# Distance to the site's neighbours and change in volume per atom across point defects in crystals that contain selenium

Here are 11 point defects in crystals that contain selenium with their distance to the site's neighbours and change in volume per atom. The values come from MACE-MPA-0+D3(BJ) calculations run in MACE.

| crystal | crystal structure | defect | mean distance to neighbours (Å) | change in volume (%) |
|---|---|---|---|---|
| Sb2As2Te3Se3 | R3m | I-doped, cell of 30 atoms | 3.13 | 1.96 |
| SrSe | I4/mmm | La-doped, +3% biaxial strain in the (001) plane, cell of 32 atoms | 3.08 | −0.46 |
| GaIn3TeSe3 | P3m1 | Hg-doped, cell of 32 atoms | 2.84 | −0.70 |
| GaIn3Se3S | P3m1 | 16.7% Sn, −2% biaxial strain in the (0001) plane | 2.81 | −1.40 |
| MoSe2 | P6_3/mmc | Zr-doped, cell of 24 atoms | 2.63 | 1.99 |
| In2SeS | P-6m2 | 6.25% Cd | 2.63 | 0.07 |
| WSe2 | P6_3/mmc | 12.5% Ta, +0.8% biaxial strain in the (0001) plane | 2.57 | −0.13 |
| W2SeS3 | P3m1 | 25% Ta | 2.51 | 1.56 |
| WMoSe4 | P-3m1 | V-doped, cell of 36 atoms | 2.50 | −0.16 |
| FeSe2 | Pnnm | Ir-doped, cell of 24 atoms | 2.46 | 2.99 |
| W2Se3S | P-3m1 | 25% P | 2.42 | −0.50 |

Ir-doped FeSe2 has the largest change in volume per atom in the table at 2.99 %, and GaIn3Se3S with 16.7% Sn the smallest at −1.40 %. Change in volume per atom and distance to the site's neighbours show no clear connection in this set of crystals. The 3 crystals that contain indium have a mean change in volume per atom of −0.68 %, the others one of 0.91 %.